**Films that contain selenium: calculated minimum direct gap and ionisation energy**

Below are calculated values of the minimum direct gap and ionisation energy for 12 films that contain selenium, obtained with PBEsol in GPAW 26.7.0. All structures were relaxed with r2SCAN before these calculations.

| crystal | crystal structure | film | minimum direct gap (eV) | ionisation energy (eV) |
|---|---|---|---|---|
| Hg2SeS(11-20) | P3m1 | 4.2 Å | 1.483 | 5.395 |
| Pb3Se2S(010) | Immm | 6.0 Å | 1.382 | 4.485 |
| BeCd4Te3Se2(010) | Cm | 8.6 Å | 1.615 | 5.548 |
| Ca3SeS2(11-20) | P-6m2 | 8.0 Å | 2.288 | 4.669 |
| GeSnTeSe(11-20) | R3m | 6.3 Å | 0.972 | 4.781 |
| MgCd5SeS5(10-10) | P31m | 12.4 Å | 1.751 | 6.185 |
| Na2Se(110) | antifluorite | 9.7 Å | 2.109 | 4.615 |
| HgSe(10-10) | P3_121 | 9.8 Å | 1.258 | 5.829 |
| ZnHgTeSe(11-20) | P3m1 | 12.9 Å | 0.693 | 5.288 |
| ZnSe(10-10) | wurtzite | 13.8 Å | 1.597 | 5.700 |
| ZnHgSeS(11-20) | R3m | 8.1 Å | 1.224 | 5.707 |
| Pb4TeSe2S(001) | C2/m | 21.3 Å | 0.731 | 4.908 |

At one end of the range sits MgCd5SeS5(10-10), whose ionisation energy is 6.185 eV, and at the other end sits Pb3Se2S(010), with 4.485 eV. Across this set, knowing the minimum direct gap of a crystal says little about its ionisation energy.